This table holds calculated values for 15 crystals of three elements. It gives their elastic constant C44 and mean nearest-neighbour distance. EAM in LAMMPS was used. The column for mean atomic mass follows directly from each formula.

```
crystal   structure  C44 (GPa)  mean atomic mass (u)  mean nearest-neighbour distance (Å)
CoCuAg2      P4/mmm         65                 84.55                                 2.72
FePd4Pt3     I4/mmm         96                133.35                                 2.71
CuPt2W       P4/mmm         72                159.39                                 2.69
Fe3Pd4Pt     I4/mmm         91                 98.54                                 2.66
Co4AgPd3       R-3m         54                 82.86                                 2.66
CuAgPt         P3m1         40                122.17                                 2.66
CoNi3Pd4       R-3m         48                 82.59                                 2.64
AlCu2Pt       I-4m2         61                 87.29                                 2.63
Fe6CoPd5     P4/mmm         86                 77.18                                 2.62
Co2Cu2Ag        R3m         34                 70.57                                 2.55
FeCoPt         P3m1         44                103.29                                 2.53
FeCo2Ni       I-4m2        107                 58.10                                 2.51
Co3Ni2Pd       P3m1         57                 66.77                                 2.50
FeCoNi2       I-4m2        113                 58.04                                 2.50
FeNi3Pt        I4mm        109                 85.40                                 2.47
```

The largest value of the elastic constant C44 is 113 GPa, for FeCoNi2. The smallest is 34 GPa, for Co2Cu2Ag. There is no clear link between the mean nearest-neighbour distance and the elastic constant C44 here. Among the crystals, 7 contain iron. On average, their elastic constant C44 is 92 GPa. The remaining crystals average 54 GPa.